Computed volume per atom, lattice parameter c and minimum optical phonon frequency of crystals with the hcp structure

This table holds calculated volume per atom, lattice parameter c and minimum optical phonon frequency for 6 crystals with the hcp structure. The calculations used EAM and were run in LAMMPS 22 Jul 2025.

| crystal | volume per atom (Å³) | c (Å) | min. optical phonon at Γ (cm⁻¹) |
|---|---|---|---|
| Pb | 30.43 | 5.773 | 27.6 |
| Ru | 13.58 | 4.288 | 159.4 |
| Pd | 14.82 | 4.564 | 80.3 |
| Au | 17.03 | 4.756 | 47.0 |
| Co | 11.14 | 4.056 | 131.9 |
| Re | 14.71 | 4.456 | 126.9 |

Sorted by volume per atom, the crystals stand in exactly the same order as sorted by lattice parameter c, without exception. In this set, Pb has the largest volume per atom and Co the smallest volume per atom, with values of 30.43 Å³ and 11.14 Å³.